**Formation energy and elastic constant C44 across crystals of space group P-6m2**

The table below lists 9 crystals of space group P-6m2 with their formation energy and elastic constant C44, all calculated with MACE-MPA-0 in MACE 0.3.16.

| crystal | formation energy (eV/atom) | C44 (GPa) |
|---|---|---|
| Ni2SeS | −0.2420 | 3.25 |
| CaPbP | −0.3182 | 7.90 |
| Au3Pd3Sn2 | −0.2662 | 14.99 |
| GaNi3Bi | 0.0476 | 18.94 |
| CuAu2Sn3 | −0.1322 | 20.00 |
| HfVNi6 | −0.3427 | 69.70 |
| HfTiN2 | −1.7264 | 126.31 |
| NbCrMo2N4 | −0.5499 | 140.86 |
| TaV2MoP4 | −0.7791 | 166.74 |

Crystals with a higher elastic constant C44 mostly have a lower formation energy, although this is a tendency rather than a strict rule. Not every pair follows this. Although CuAu2Sn3 has a higher elastic constant C44 than CaPbP (20.00 GPa against 7.90 GPa), its formation energy is higher (−0.1322 eV/atom against −0.3182 eV/atom). TaV2MoP4 has the highest elastic constant C44 of the table, 166.74 GPa. At the other end is Ni2SeS, with 3.25 GPa.